Using VASP with HSE06, the minimum direct gap, ionisation energy and electron affinity of 14 films that contain selenium were calculated, and they are listed in the following table.

| crystal | crystal structure | film | minimum direct gap (eV) | ionisation energy (eV) | electron affinity (eV) |
|---|---|---|---|---|---|
| Ag2SnTe2Se(010) | Cmc2_1 | 20.1 Å | 0.88 | 5.39 | 4.5 |
| Mg2Zn3TeSe4(11-20) | R3m | 8.2 Å | 2.96 | 6.33 | 3.4 |
| GaCdSbSe(11-20) | R3m | 19.4 Å | 1.35 | 5.26 | 3.9 |
| Ag2SiSe3(100) | Cmc2_1 | 18.0 Å | 2.02 | 5.95 | 4.0 |
| Zn4CdTe4Se(100) | Imm2 | 8.6 Å | 2.55 | 5.89 | 3.3 |
| ZnCd4Te4Se(100) | I-4m2 | 9.0 Å | 2.13 | 5.80 | 3.7 |
| ZnAl4As4Se(11-20) | R3m | 6.0 Å | 1.05 | 5.77 | 4.7 |
| ZnSe(11-20) | R3m | 10.0 Å | 2.90 | 6.39 | 3.5 |
| InHgPSe(11-20) | R3m | 12.6 Å | 1.39 | 5.76 | 4.4 |
| ZnInAsSe(11-20) | R3m | 16.7 Å | 1.56 | 5.57 | 4.0 |
| Cu2SiSeS2(010) | Imm2 | 11.0 Å | 1.48 | 5.26 | 3.8 |
| Mg2CdSe3(010) | Cc | 12.7 Å | 3.10 | 6.75 | 3.7 |
| Bi2SeO6(110) | Ccce | 10.7 Å | 4.11 | 7.45 | 3.3 |
| Ag2SnSeS2(100) | Cmc2_1 | 18.3 Å | 1.57 | 5.89 | 4.3 |

Crystals with a larger minimum direct gap mostly have a higher ionisation energy as well. The tendency does not hold for Cu2SiSeS2(010) and ZnAl4As4Se(11-20). Although the minimum direct gap of Cu2SiSeS2(010) is larger (1.48 eV against 1.05 eV), its ionisation energy is lower (5.26 eV against 5.77 eV). Among these crystals, the minimum direct gap is largest for Bi2SeO6(110) (4.11 eV) and smallest for Ag2SnTe2Se(010) (0.88 eV).